## Crystals that contain nickel, calculated density and net spin moment per atom

The table lists the density and net spin moment per atom of 19 crystals that contain nickel, calculated with PBEsol in VASP 6.6.1.

```
crystal	density (g/cm³)	net moment per atom (μB)
FeNi2Pt (Imma)	12.715	1.151
NiAgO2 (P6_3/mmc)	7.429	0.196
LaFeNi4 (P-6m2)	8.553	0.635
AlNi3 (P-6m2)	7.524	0.079
Fe2Co3Ni2Pt7 (P4mm)	16.124	1.065
FeCo4Ni3 (P-6m2)	9.312	1.327
AlNiCu3 (Cm)	7.754	0.034
TiNi4GeO8 (F-43m)	5.748	0.571
CoNiB (Ima2)	8.483	0.103
FeNi3 (Fm-3m)	9.015	1.087
MnFe2Ni9 (P4/mmm)	8.997	1.183
Co3NiSi2 (Pm)	7.799	0.141
MnNiAsBr (P3m1)	6.573	0.749
Mn3Ni2PtSb3 (P3m1)	8.938	1.333
FeNi7 (Cmmm)	9.249	0.860
MnFe2Ni2Pd (Cm)	9.105	1.699
Co6NiRu (Pmm2)	9.917	1.182
CoNi3Rh (Imm2)	10.066	0.897
MnCo4Ni2Pt (I4/mmm)	11.113	1.366
```

The net spin moment per atom tends to be larger where the density is higher. This does not hold for Fe2Co3Ni2Pt7 and MnFe2Ni2Pd. The density of Fe2Co3Ni2Pt7, 16.124 g/cm³, exceeds the 9.105 g/cm³ of MnFe2Ni2Pd, but the net spin moment per atom of Fe2Co3Ni2Pt7 is smaller: 1.065 μB against 1.699 μB.

Another exception follows from the values. Density: CoNi3Rh 10.066 g/cm³, Mn3Ni2PtSb3 8.938 g/cm³. Net spin moment per atom: CoNi3Rh 0.897 μB, Mn3Ni2PtSb3 1.333 μB. Thus CoNi3Rh has the higher density of the two, while its net spin moment per atom is smaller. Though FeNi7 and MnFe2Ni2Pd differ little in density (9.249 g/cm³ against 9.105 g/cm³), their net spin moments per atom differ clearly (0.860 μB against 1.699 μB). Some of these crystals exist only on paper, and calculations of this kind do not show which of them can be made.